## Density, effective electron mass and volume per atom for crystals of space group R32

For 9 crystals of space group R32, the table lists density, effective electron mass and volume per atom as calculated at the PBE+D3(BJ) level in VASP. I did not calculate the mean atomic mass. It follows from the chemical formula.

\begin{tabular}{lrrrr}
\hline
crystal & density (g/cm³) & electron mass (mₑ) & mean atomic mass (u) & volume per atom (Å³) \\
\hline
LiAs2HO6 & 5.1 & 0.2 & 25 & 8.2 \\
NaP2HO6 & 4.1 & 0.3 & 18 & 7.4 \\
LiP2HO6 & 4.1 & 0.4 & 17 & 6.8 \\
ScB5N6 & 2.7 & 0.7 & 15 & 9.5 \\
Sc2H3Br3 & 4.3 & 0.8 & 42 & 15.9 \\
InB5N6 & 3.5 & 1.0 & 21 & 10.1 \\
AlB5N6 & 2.4 & 1.0 & 14 & 9.5 \\
SiGe2Pb3Cl18 & 3.3 & 2.0 & 60 & 30.1 \\
Si2GePb3Cl18 & 3.2 & 3.8 & 58 & 29.8 \\
\hline
\end{tabular}

Crystals with a larger effective electron mass mostly have a larger volume per atom as well. LiP2HO6 goes against this. Its effective electron mass is larger than that of LiAs2HO6 (0.4 mₑ against 0.2 mₑ), yet its volume per atom is smaller (6.8 Å³ against 8.2 Å³). Taking only the 4 crystals that contain hydrogen, the mean effective electron mass is 0.4 mₑ, compared with 1.7 mₑ for all other entries. The effective electron mass ranges from 0.2 mₑ for LiAs2HO6 to 3.8 mₑ for Si2GePb3Cl18.